VASP calculations at the r2SCAN-L level provide the formation energy, effective electron mass, minimum direct gap and volume per atom listed here for 13 crystals of four elements.

```
crystal     structure  formation energy (eV/atom)  electron mass (mₑ)  minimum direct gap (eV)  volume per atom (Å³)
Mg4CdSe3S2      I-4m2                       -1.32                0.24                    2.450                  25.0
Ga2CdSiAs4      I-42m                       -0.28                0.05                    0.556                  23.6
Na2AlBSe4         I-4                       -0.87                0.25                    3.121                  22.8
Zn4CdSe3S2      I-4m2                       -0.82                0.14                    1.521                  22.6
AlAg2BSe4         I-4                       -0.40                0.16                    1.645                  22.0
AlAu2BSe4         I-4                       -0.23                0.09                    0.552                  21.9
Mg2InCuS4       I-42m                       -1.10                0.23                    1.365                  21.8
Mg2ScCuS4       I-42m                       -1.43                1.04                    2.264                  21.6
Mg2AlCuS4       I-42m                       -1.26                0.26                    2.452                  20.3
HfTi2SiC4        P3m1                       -0.31                0.69                    1.024                  13.0
RbAlC2O6          R-3                       -2.02                1.50                    5.144                  12.1
KAlC2O6           R-3                       -2.03                1.37                    5.247                  11.4
LiAlC2O6          R-3                       -2.03                1.20                    5.487                   8.6
```

In most cases, the crystals whose volume per atom is larger have a smaller effective electron mass. Against the tendency, Mg4CdSe3S2 has a larger volume per atom than AlAu2BSe4 (25.0 Å³ against 21.9 Å³) and still an effective electron mass that is larger, 0.24 mₑ against 0.09 mₑ. Volume per atom averages 11.3 Å³ among the 4 crystals that contain carbon and 22.4 Å³ among the others.